# Table of formation energy, mean nearest-neighbour distance and density for crystals of space group C2/m that contain selenium

This table covers 15 crystals of space group C2/m that contain selenium. Its columns give the formation energy, mean nearest-neighbour distance and density. The numbers come from r2SCAN+D3(BJ) calculations run in the unnamed plane-wave code. The mean atomic mass was not computed by the program. It is simply worked out from the formula.

<table>
<tr><th>crystal</th><th>mean atomic mass (u)</th><th>formation energy (eV/atom)</th><th>mean nearest-neighbour distance (Å)</th><th>density (g/cm³)</th></tr>
<tr><td>H4SeC9N2</td><td>13.7</td><td>0.12</td><td>1.26</td><td>2.2</td></tr>
<tr><td>Ga2Se2S3</td><td>56.2</td><td>-0.50</td><td>2.36</td><td>4.1</td></tr>
<tr><td>Zr3Se2S4</td><td>62.2</td><td>-1.78</td><td>2.58</td><td>4.4</td></tr>
<tr><td>TiSn2Se2S4</td><td>63.5</td><td>-0.80</td><td>2.53</td><td>4.6</td></tr>
<tr><td>ZrSeS</td><td>67.4</td><td>-1.73</td><td>2.60</td><td>4.6</td></tr>
<tr><td>ZrSn2Se2S4</td><td>68.3</td><td>-0.89</td><td>2.60</td><td>4.7</td></tr>
<tr><td>GeSeS</td><td>61.2</td><td>-0.25</td><td>2.46</td><td>4.7</td></tr>
<tr><td>Nb2PdSe2S4</td><td>64.3</td><td>-0.97</td><td>2.43</td><td>5.3</td></tr>
<tr><td>ZrTiSe4</td><td>75.8</td><td>-1.42</td><td>2.59</td><td>5.3</td></tr>
<tr><td>Sn3Se4S2</td><td>81.8</td><td>-0.49</td><td>2.63</td><td>5.4</td></tr>
<tr><td>HfSnSeS3</td><td>78.7</td><td>-1.13</td><td>2.56</td><td>5.5</td></tr>
<tr><td>Hf3SnSe2S6</td><td>83.7</td><td>-1.45</td><td>2.56</td><td>5.9</td></tr>
<tr><td>HfTiSe4</td><td>90.4</td><td>-1.41</td><td>2.58</td><td>6.4</td></tr>
<tr><td>BiSbSe3</td><td>113.5</td><td>-0.31</td><td>2.68</td><td>6.6</td></tr>
<tr><td>HfSeS</td><td>96.5</td><td>-1.72</td><td>2.58</td><td>6.7</td></tr>
</table>

Which crystal has the largest mean nearest-neighbour distance? The answer is BiSbSe3, with 2.68 Å. The smallest mean nearest-neighbour distance is found for H4SeC9N2, with 1.26 Å. A pattern appears when we sort by mean atomic mass. As the mean atomic mass becomes higher, the mean nearest-neighbour distance mostly becomes larger. Some crystals may break the pattern. Be careful with this trend. For Hf3SnSe2S6, the mean atomic mass is 83.7 u and the mean nearest-neighbour distance is 2.56 Å. For ZrSeS, the mean atomic mass is 67.4 u and the mean nearest-neighbour distance is 2.60 Å. Here the higher mean atomic mass comes with a mean nearest-neighbour distance that is smaller.